# Crystals of space group Pa-3: calculated Young's modulus and Grüneisen parameter

This table holds calculated values, not measured ones: the Young's modulus and Grüneisen parameter of 13 crystals of space group Pa-3, obtained with PBEsol in VASP.

```
crystal  Young's modulus (GPa)  Grüneisen parameter at 300 K
FeTe2                   213.33                          1.61
RhTe2                   147.46                          1.58
RuSe2                   254.28                          1.53
OsS2                    364.23                          1.53
OsTe2                   236.55                          1.52
RuTe2                   208.58                          1.52
AuSb2                    77.61                          1.50
GeO2                    384.04                          1.50
RuS2                    324.69                          1.50
PtAs2                   231.20                          1.45
NiP2                    256.13                          1.31
SnO2                    271.03                          1.16
RhS2                    155.60                          0.67
```

As far as this table goes, the Young's modulus does not follow the Grüneisen parameter in any recognisable way. RuTe2 and GeO2 have nearly the same Grüneisen parameter, 1.52 and 1.50, but clearly different Young's moduli: 208.58 GPa and 384.04 GPa.